Crystals of space group P-3m1 that contain molybdenum: density of states near the Fermi level and volume per atom

I ran 13 crystals of space group P-3m1 that contain molybdenum through VASP at the PBEsol level. The table gives their density of states near the Fermi level and volume per atom.

| crystal | DOS within 0.2 eV of the Fermi level (states/eV per atom) | volume per atom (Å³) |
|---|---|---|
| AlMoN2 | 0.3 | 9.11 |
| HfMo3N4 | 0.4 | 10.21 |
| ZrMo3C2N2 | 0.4 | 10.71 |
| ZrWMo2N4 | 0.4 | 10.34 |
| TiNb2MoN4 | 0.4 | 10.18 |
| Hf2MoN3 | 0.4 | 10.84 |
| MnMoP2 | 0.5 | 13.08 |
| RuMo2Si6 | 0.5 | 15.16 |
| TaMoC2 | 0.6 | 10.89 |
| Ti3MoGe2 | 0.7 | 15.01 |
| Ru3Mo2 | 1.0 | 14.22 |
| PtMo | 1.1 | 15.29 |
| Rh3Mo2 | 1.3 | 14.34 |

Of all these crystals, PtMo has the largest volume per atom and AlMoN2 the smallest. The values are 15.29 Å³ and 9.11 Å³. There is a rough trend. A larger volume per atom mostly comes with a higher density of states near the Fermi level. The trend breaks for RuMo2Si6 and Ru3Mo2. Their volumes per atom are 15.16 Å³ and 14.22 Å³, their densities of states near the Fermi level 0.5 states/eV per atom and 1.0 states/eV per atom. So RuMo2Si6 has the larger volume per atom but a lower density of states near the Fermi level.